For 13 crystals of three elements, the table gives the formation energy and minimum direct gap. The values come from calculations with TPSS, carried out in VASP 6.6.1.

```
crystal      structure  formation energy (eV/atom)  minimum direct gap (eV)
ScAlO3             R3m                      −3.088                    3.199
Al4CO4          Cmc2_1                      −2.382                    4.116
ScGa3O6             Cm                      −2.334                    2.753
In2Si2O7          C2/m                      −2.321                    2.942
SiGeO4            Cmmm                      −2.198                    2.876
WSiO4          P-42_1m                      −2.145                    0.347
Hf2N2O           P-3m1                      −2.144                    1.990
Sr2PdO3           Immm                      −2.104                    0.644
AlGaO3             R3m                      −1.947                    2.694
ZnSnO3             R3c                      −1.643                    1.302
YAlN2             R-3m                      −1.350                    2.104
ScPS4              I-4                      −0.802                    1.692
TaFeSb    half-Heusler                      −0.250                    1.573
```

Of all crystals in the table, TaFeSb has the highest formation energy, at −0.250 eV/atom. The lowest formation energy belongs to ScAlO3, at −3.088 eV/atom. On the whole, the crystals with the higher formation energy are those with the smaller minimum direct gap. One exception is YAlN2. Its formation energy of −1.350 eV/atom exceeds the −2.145 eV/atom of WSiO4, but its minimum direct gap (2.104 eV) is larger than that of WSiO4 (0.347 eV). The comparison of ScPS4 and Sr2PdO3 likewise runs against the tendency. ScPS4 has a formation energy of −0.802 eV/atom, which is higher than the −2.104 eV/atom of Sr2PdO3. Its minimum direct gap of 1.692 eV is nevertheless larger than the 0.644 eV of Sr2PdO3. For the 10 crystals that contain oxygen, the mean formation energy is −2.231 eV/atom. It is −0.801 eV/atom for all other crystals.